# Maximum atomic spin moment and change in volume per atom of point defects in crystals that contain tin

Each row holds one of 7 point defects in crystals that contain tin, together with its maximum atomic spin moment and change in volume per atom. The values come from PBEsol calculations run in the unnamed code.

```
crystal    crystal structure                      defect  max. spin moment of an atom (μB)  change in volume (%)
SnO2                  rutile                    3.12% As                              0.41                 3.652
Fe3Sn               P6_3/mmc  Bi-doped, cell of 24 atoms                              2.28                 2.119
Mn3Sn               P6_3/mmc  Pb-doped, cell of 24 atoms                              1.65                 0.888
CoCu2SnS4              I-42m  Fe-doped, cell of 32 atoms                              2.81                 0.513
HfSnO4                  Pmma                     12.5% N                              0.64                -0.730
MnCu2SnS4              I-42m  Ni-doped, cell of 32 atoms                              3.65                -0.955
CaSnO3                   R-3                    12.5% Ga                              0.11                -1.088
```

Of all entries, SnO2 with 3.12% As has the largest change in volume per atom (3.652 %) and CaSnO3 with 12.5% Ga the smallest (-1.088 %). No clear connection between maximum atomic spin moment and change in volume per atom can be seen in these data.